The following table contains calculated values of minimum direct gaps for 10 crystals that contain scandium. The calculations were carried out in VASP 6.6.1 with r2SCAN. Before these calculations, each structure was relaxed with PBE+D3(BJ). Unlike the other columns, the mean atomic mass needs no calculation. The formula gives it.

\begin{tabular}{lrr}
\hline
crystal & minimum direct gap (eV) & mean atomic mass (u) \\
\hline
YScO3 (P3m1) & 4.510 & 36.4 \\
ScBiTeSe2 (R3m) & 0.933 & 107.9 \\
Sc2Te3 (R-3m) & 1.262 & 94.5 \\
LiScS2 (P3m1) & 1.750 & 29.0 \\
ScSbTe2S (R3m) & 0.501 & 90.8 \\
Sc2Bi2Te3Se3 (Cm) & 0.632 & 112.8 \\
ScSbSe3 (R3m) & 0.964 & 80.7 \\
ScSb3Te2Se4 (R3m) & 0.504 & 98.1 \\
ScAl2N3 (P-3m1) & 2.905 & 23.5 \\
ScB5N6 (P-62m) & 2.918 & 15.3 \\
\hline
\end{tabular}

Which crystal has the largest minimum direct gap? It is YScO3, at 4.510 eV. The smallest belongs to ScSbTe2S, at 0.501 eV. A rough rule holds in this set. A higher mean atomic mass tends to come with a smaller minimum direct gap. Treat it as a tendency only.

Here is a case that breaks the rule. ScBiTeSe2 has a mean atomic mass of 107.9 u, ScSbTe2S one of 90.8 u. So the mean atomic mass is higher for ScBiTeSe2. Its minimum direct gap is 0.933 eV, though, and that is larger than 0.501 eV for ScSbTe2S. Look at the 5 crystals that contain tellurium. On average their minimum direct gap is 0.766 eV. For all the others it is 2.609 eV.